Below you'll find 10 crystals that contain oxygen with their transverse speed of sound and longitudinal speed of sound. These are calculated values. The method was PBEsol, run in VASP.

```
crystal,transverse speed of sound (km/s),longitudinal speed of sound (km/s)
Ba2SO (P4/mmm),2.47,4.375
ScGaO3 (cubic perovskite),4.30,7.972
TiSi2GeO8 (P-1),5.71,9.873
Nb2O5 (C2/m),2.54,5.082
NaLiNb2O6 (C2/c),2.55,5.386
MgHf2ZnO6 (R3),2.82,5.606
BaCaSn2O6 (Fm-3m),3.84,6.681
NaScTi2O6 (Fm-3m),4.97,9.093
TaSbO5 (P2/m),3.23,6.014
Sr3SiO (Imma),2.38,4.486
```

Crystals with a higher longitudinal speed of sound mostly have a higher transverse speed of sound as well. It is a tendency, not a strict rule. Sr3SiO and Ba2SO go against this. Sr3SiO has the higher longitudinal speed of sound, 4.486 km/s against 4.375 km/s. Yet its transverse speed of sound is lower, 2.38 km/s against 2.47 km/s. For longitudinal speed of sound, TiSi2GeO8 is at the top with 9.873 km/s. Ba2SO is at the bottom with 4.375 km/s.